# Crystals that contain aluminium: calculated elastic constant C33, elastic constant C44, Debye temperature and elastic constant C13

For 12 crystals that contain aluminium, the table reports elastic constant C33, elastic constant C44, Debye temperature and elastic constant C13. All entries come from r2SCAN calculations run in VASP.

```
crystal	C33 (GPa)	C44 (GPa)	elastic Debye temperature (K)	C13 (GPa)
Sc2AlN3 (I4/mmm)	412.03	194	956	134
Al2Ru (I4/mmm)	301.23	183	642	119
AlGaCu2O4 (P-3m1)	557.60	35	551	102
AlIn5N6 (P31m)	258.46	59	435	94
TaAl10W (P312)	284.50	105	553	64
AlGa2P3 (I-4m2)	140.29	67	476	62
Al4SbAs2P (P-42m)	112.57	55	397	53
VAl3 (I4/mmm)	287.80	116	729	52
Al3CuAs2Te2 (P-4m2)	96.08	41	308	50
AlGa2P3 (P3m1)	184.82	49	481	41
AlGa2SbAs2 (P3m1)	137.22	36	329	31
BaAlGe (P-6m2)	75.78	36	308	21
```

Crystals with a higher Debye temperature mostly have a higher elastic constant C33 as well, though not without exceptions. VAl3 and AlGaCu2O4 run against this tendency: VAl3 has the higher Debye temperature of the two (729 K against 551 K), yet its elastic constant C33 is lower (287.80 GPa against 557.60 GPa). Crystals that contain arsenic, 3 in all, reach a mean Debye temperature of 345 K. The remaining ones come to 570 K. Similar Debye temperature need not mean similar elastic constant C33: AlGaCu2O4 (551 K, 557.60 GPa) and TaAl10W (553 K, 284.50 GPa) show this.